### Values of minimum direct gaps in crystals that contain gallium

Using SIESTA 5.4.2 and WC, we obtained the minimum direct gaps of 11 crystals that contain gallium, listed in the table that follows. Structural relaxation was carried out separately, with r2SCAN, ahead of these calculations. The mean atomic mass needs no calculation beyond the formula of each crystal.

```
crystal           mean atomic mass (u)  minimum direct gap (eV)
KGaSiO4 (P6_3)                      29                      4.1
ScGaO3 (R-3c)                       33                      3.2
GaAlN2 (P3m1)                       31                      2.8
ScNb2GaO8 (C222)                    36                      2.0
AlGa2P3 (Cm)                        43                      1.5
Ga3SbN4 (Cm)                        48                      1.2
Al5Ga3As8 (Cm)                      59                      1.1
AlGa2As3 (P3m1)                     65                      0.8
Ga2BP3 (I-4m2)                      41                      0.7
Al2Ga3InAs6 (Cm)                    69                      0.5
AlGa2InAs4 (Cm)                     73                      0.2
```

Crystals with a higher mean atomic mass mostly show a smaller minimum direct gap, although not every pair need follow this. The trend does not hold for Ga3SbN4 and Ga2BP3. Although the mean atomic mass of Ga3SbN4 is higher (48 u versus 41 u), its minimum direct gap (1.2 eV) is larger than that of Ga2BP3 (0.7 eV).